The band gaps of crystals with the rock-salt structure

For 6 crystals with the rock-salt structure, we calculated the band gaps with PBE+D4, using CP2K 2026.2, and gathered the results in the table. Before these calculations, the structures had been relaxed with PBE. Mean atomic masses need no calculations of this kind, since the formula fixes them.

```
crystal  mean atomic mass (u)  band gap (eV)
InN                        64            0.0
LaSe                      109            0.0
MgO                        20            4.4
AlN                        20            4.3
LaBi                      174            0.0
BaO                        77            2.1
```

There is a clear tendency here for a higher mean atomic mass to come with a smaller band gap. The trend does not hold for BaO and InN. With 77 u against 64 u, BaO is the one whose mean atomic mass is higher, but its band gap is larger (2.1 eV against 0.0 eV).

PBE+D4 typically underestimates band gaps compared with measurements.